Table below has 11 crystals that contain ruthenium. Columns: elastic constant C44 and entropy at 298 K. All values calculated with PBEsol in Quantum ESPRESSO.

| crystal | structure | C44 (GPa) | entropy at 298 K (J/(K·mol of atoms)) |
|---|---|---|---|
| Ca2RuH6 | Fm-3m | 40 | 12.0 |
| Ba2RuH6 | Fm-3m | 17 | 16.6 |
| Al2NiRu | P4/mmm | 117 | 24.6 |
| CoRuSi2 | P4/mmm | 77 | 25.9 |
| YRu3B2 | P6/mmm | 128 | 26.1 |
| AlRu2Mo | Heusler | 118 | 29.6 |
| AlCu2Ru | F-43m | 120 | 29.7 |
| NbRuSb | half-Heusler | 70 | 30.4 |
| CuRu2 | CdI2 type | 92 | 32.0 |
| IrRu | P4/mmm | 294 | 32.1 |
| PtRu2 | CdI2 type | 142 | 32.7 |

IrRu has the highest elastic constant C44 in the table, 294 GPa. Ba2RuH6 has the lowest, 17 GPa. Trend: higher elastic constant C44, higher entropy at 298 K. It holds for most rows, not all. YRu3B2 is an exception with respect to CuRu2. Its elastic constant C44 is higher (128 GPa against 92 GPa), but its entropy at 298 K is lower (26.1 J/(K·mol of atoms) against 32.0 J/(K·mol of atoms)).